The table lists the volume per atom and minimum direct gap of 7 crystals that contain lead, calculated with r2SCAN in VASP.

| crystal | volume per atom (Å³) | minimum direct gap (eV) |
|---|---|---|
| Cd5PbS6 (Cm) | 26.89 | 2.0 |
| K4PbTe3 (I4/mcm) | 36.78 | 1.4 |
| Sr2TiPbO6 (Fm-3m) | 13.48 | 2.4 |
| Sr2PbO4 (Pbam) | 15.77 | 2.0 |
| Pb5Te2S3 (I4/mmm) | 29.92 | 0.4 |
| Pb2TeSe (P4mm) | 32.71 | 0.7 |
| HfPbO3 (P6_3/mmc) | 14.53 | 3.5 |

Among the listed crystals, volume per atom is largest for K4PbTe3 (36.78 Å³) and smallest for Sr2TiPbO6 (13.48 Å³). Crystals with a larger volume per atom tend to have a smaller minimum direct gap. K4PbTe3 deviates from this trend: its volume per atom (36.78 Å³) exceeds that of Pb5Te2S3 (29.92 Å³), yet its minimum direct gap (1.4 eV) is larger than that of Pb5Te2S3 (0.4 eV). The 3 crystals that contain oxygen have a mean volume per atom of 14.59 Å³, against 31.58 Å³ for the remainder.